## Point defects in crystals that contain arsenic compared by outward shift of the neighbours and maximum shift of a host atom

The table below lists the outward shift of the neighbours and maximum shift of a host atom of 10 point defects in crystals that contain arsenic, calculated with PET-OMat-S+D3(BJ) in UPET.

```json
[
  {"crystal": "Cd2AsI", "crystal structure": "R3m", "defect": "As-on-I antisite, cell of 28 atoms", "mean outward shift of neighbours (Å)": -0.5, "max. shift of a host atom (Å)": 0.569},
  {"crystal": "AlGa3As3P", "crystal structure": "Pm", "defect": "Al vacancy, cell of 31 atoms", "mean outward shift of neighbours (Å)": -0.3, "max. shift of a host atom (Å)": 0.347},
  {"crystal": "GaAs", "crystal structure": "zinc blende", "defect": "As vacancy, cell of 31 atoms", "mean outward shift of neighbours (Å)": -0.2, "max. shift of a host atom (Å)": 0.503},
  {"crystal": "Al2Ga3As5", "crystal structure": "R3m", "defect": "Ga vacancy (site 3 of 3), cell of 39 atoms", "mean outward shift of neighbours (Å)": -0.2, "max. shift of a host atom (Å)": 0.360},
  {"crystal": "Sb3AsTe3Se3", "crystal structure": "Cm", "defect": "As-on-Sb antisite (site 3 of 3), cell of 30 atoms", "mean outward shift of neighbours (Å)": -0.1, "max. shift of a host atom (Å)": 0.158},
  {"crystal": "KHgAs", "crystal structure": "P6_3/mmc", "defect": "As vacancy, cell of 23 atoms", "mean outward shift of neighbours (Å)": -0.1, "max. shift of a host atom (Å)": 0.094},
  {"crystal": "BAs", "crystal structure": "zinc blende", "defect": "B vacancy, cell of 53 atoms", "mean outward shift of neighbours (Å)": -0.1, "max. shift of a host atom (Å)": 0.060},
  {"crystal": "LiMgAs", "crystal structure": "half-Heusler", "defect": "Mg vacancy, cell of 23 atoms", "mean outward shift of neighbours (Å)": 0.0, "max. shift of a host atom (Å)": 0.098},
  {"crystal": "Al2Ga3SbAs4", "crystal structure": "Imm2", "defect": "Ga-on-Al antisite (next to 2 As and 2 Sb), cell of 30 atoms", "mean outward shift of neighbours (Å)": 0.0, "max. shift of a host atom (Å)": 0.013},
  {"crystal": "AlInAsP", "crystal structure": "P3m1", "defect": "In-on-P antisite (next to 4 In), cell of 36 atoms", "mean outward shift of neighbours (Å)": 0.2, "max. shift of a host atom (Å)": 0.291}
]
```

- In most cases, a crystal with a larger maximum shift of a host atom has a smaller outward shift of the neighbours, though this should be read as a tendency rather than a strict rule.
- The tendency does not hold for the In-on-P antisite in AlInAsP and the B vacancy in BAs. With a larger maximum shift of a host atom (0.291 Å against 0.060 Å), the In-on-P antisite in AlInAsP still has a larger outward shift of the neighbours (0.2 Å against -0.1 Å).
- The outward shift of the neighbours ranges from -0.5 Å for the As-on-I antisite in Cd2AsI up to 0.2 Å for the In-on-P antisite in AlInAsP.